The table gives the distance to the site's neighbours and change in volume per atom of 8 point defects in crystals that contain aluminium, all of which I computed at the SevenNet-l3i5 level using SevenNet.

| crystal | crystal structure | defect | mean distance to neighbours (Å) | change in volume (%) |
|---|---|---|---|---|
| GaAlSb2 | P-4m2 | 25% Cd | 2.806 | 2.650 |
| LaAlO3 | R-3c | Na-doped, cell of 40 atoms | 2.754 | -0.578 |
| Al2InSb2As | P3m1 | Sn-doped, cell of 24 atoms | 2.709 | -0.022 |
| Al2Ga3As4P | R3m | 6.25% S | 2.480 | -0.388 |
| AlBAs2 | P-4m2 | 16.7% Si | 2.381 | -0.818 |
| Ti4AlN3 | P6_3/mmc | 4.17% S | 2.275 | 1.235 |
| GaAlN2 | R-3m | 12.5% C | 2.079 | 1.066 |
| Al3InO6 | R3 | 8.33% N | 2.004 | 1.042 |

Within this table, the distance to the site's neighbours and the change in volume per atom appear to be unrelated.